# Films that contain scandium: mean nearest-neighbour distance and surface energy

With MACE-MPA-0 in MACE, the mean nearest-neighbour distance and surface energy were calculated for 19 films that contain scandium. The table collects the results.

| crystal | crystal structure | film | mean nearest-neighbour distance (Å) | surface energy (J/m²) |
|---|---|---|---|---|
| ScCuS2(11-20) | P3m1 | 7.4 Å | 2.325 | 0.583 |
| Sc2InN3(10-10) | P-3m1 | 11.1 Å | 2.138 | 2.275 |
| Sc2VN3(10-10) | P-3m1 | 7.9 Å | 2.048 | 1.987 |
| ScNb(11-20) | WC type | 7.7 Å | 2.867 | 1.326 |
| YScSb(100) | P4/nmm | 6.4 Å | 3.035 | 1.010 |
| ScZnInO4(11-20) | R3m | 6.9 Å | 2.009 | 0.979 |
| ScNbO4(001) | I4_1/a | 10.6 Å | 1.940 | 0.425 |
| ScInN2(100) | C2/m | 13.7 Å | 2.239 | 0.826 |
| Sc2BiBrO4(101) | P4/mmm | 3.6 Å | 2.101 | 0.472 |
| ScAgS2(11-20) | R3m | 7.5 Å | 2.447 | 0.474 |
| YSc2N3(001) | Cmcm | 4.7 Å | 2.127 | 0.924 |
| YScN2(010) | C2/m | 8.3 Å | 2.200 | 2.225 |
| BaScGa8(010) | C2/m | 9.2 Å | 2.684 | 0.488 |
| Sc3In2N5(010) | Immm | 4.6 Å | 2.232 | 1.084 |
| YSc3InN5(010) | Imm2 | 9.2 Å | 2.241 | 1.096 |
| LaScO3(001) | Pnma | 11.4 Å | 2.132 | 1.103 |
| ScInPdPt(110) | F-43m | 6.9 Å | 2.771 | 1.011 |
| ScVSi2Ge2(010) | Amm2 | 5.4 Å | 2.539 | 1.341 |
| NaScSi2O6(001) | C2/c | 7.7 Å | 1.733 | 1.298 |

- As far as this table goes, mean nearest-neighbour distance does not follow surface energy in any clear way.
- Of all entries, Sc2InN3(10-10) has the highest surface energy (2.275 J/m²) and ScNbO4(001) the lowest (0.425 J/m²).
- For the crystals that contain nitrogen, 7 in number, the mean surface energy is 1.488 J/m². The rest come to 0.876 J/m².